Computed volume per atom, lattice parameter c and formation energy across crystals with the wurtzite structure

For 17 crystals with the wurtzite structure, the volume per atom, lattice parameter c and formation energy were calculated in VASP 6.6.1 at the revTPSS level and are listed below.

| crystal | volume per atom (Å³) | c (Å) | formation energy (eV/atom) |
|---|---|---|---|
| SnC | 16.176 | 5.847 | 0.68 |
| SiSn | 27.076 | 6.975 | 0.16 |
| InN | 15.888 | 5.752 | 0.11 |
| GeSn | 28.865 | 7.113 | 0.03 |
| CuSe | 19.905 | 6.648 | 0.02 |
| BAs | 13.677 | 5.574 | 0.00 |
| InSb | 35.058 | 7.589 | -0.03 |
| InP | 25.924 | 6.852 | -0.16 |
| CdTe | 35.218 | 7.578 | -0.36 |
| SiC | 10.339 | 5.049 | -0.36 |
| GaN | 11.507 | 5.201 | -0.49 |
| CdSe | 29.136 | 7.083 | -0.55 |
| CdS | 25.755 | 6.780 | -0.57 |
| NbN | 13.289 | 6.102 | -0.61 |
| PaN | 18.143 | 6.558 | -1.09 |
| MgSe | 26.565 | 6.817 | -1.32 |
| AlN | 10.506 | 4.994 | -1.45 |

By and large, volume per atom increases along with lattice parameter c across these crystals. Compare NbN with InN. The lattice parameter c of NbN is larger (6.102 Å against 5.752 Å), yet its volume per atom (13.289 Å³) is smaller than that of InN (15.888 Å³). Volume per atom ranges from 10.339 Å³ for SiC up to 35.218 Å³ for CdTe. Averaged over the 5 crystals that contain nitrogen, the volume per atom is 13.867 Å³, against 24.474 Å³ for the rest.